Using LDA as implemented in GPAW, we obtain the ionisation energy, band gap, electron affinity and surface energy of 10 films that contain cadmium, shown in the table.

```
crystal           crystal structure    film  ionisation energy (eV)  band gap (eV)  electron affinity (eV)  surface energy (J/m²)
MgZn2CdO4(11-20)               P3m1   8.2 Å                   6.098           1.30                   4.798                   1.12
ZnCdO2(11-20)                   R3m   8.3 Å                   5.955           0.74                   5.218                   0.90
ZnCdSb3I(010)                    Cc  10.0 Å                   4.904           0.32                   4.589                   0.65
MgCdS2(11-20)                  P3m1   8.1 Å                   6.512           2.44                   4.072                   0.58
ZnCdPF(11-20)                 P-6m2   6.1 Å                   5.654           0.95                   4.707                   0.51
Cd2SeS(100)                  Pmn2_1   6.3 Å                   6.114           1.79                   4.321                   0.47
ZnCd2Te2S(010)                 Imm2   8.6 Å                   5.278           0.88                   4.399                   0.41
CdTe(110)               zinc blende  13.6 Å                   5.388           1.15                   4.240                   0.36
CdPbTeSe(11-20)                 R3m   4.2 Å                   5.186           1.26                   3.928                   0.29
MnCdTe2(11-20)                P-3m1   4.1 Å                   5.198           0.21                   4.984                   0.26
```

With 6.512 eV, MgCdS2(11-20) tops the table in ionisation energy, and ZnCdSb3I(010) comes last with 4.904 eV. The data show a broad trend in which the band gap is larger where the ionisation energy is higher.

ZnCdO2(11-20) departs from this trend: its ionisation energy is higher than that of CdPbTeSe(11-20) (5.955 eV against 5.186 eV), yet its band gap is smaller (0.74 eV against 1.26 eV). Close agreement in ionisation energy, 5.186 eV for CdPbTeSe(11-20) and 5.198 eV for MnCdTe2(11-20), comes with a clear difference in band gap, 1.26 eV and 0.21 eV. Averaged over the 4 crystals that contain tellurium, the ionisation energy is 5.263 eV, compared with 5.873 eV for the rest.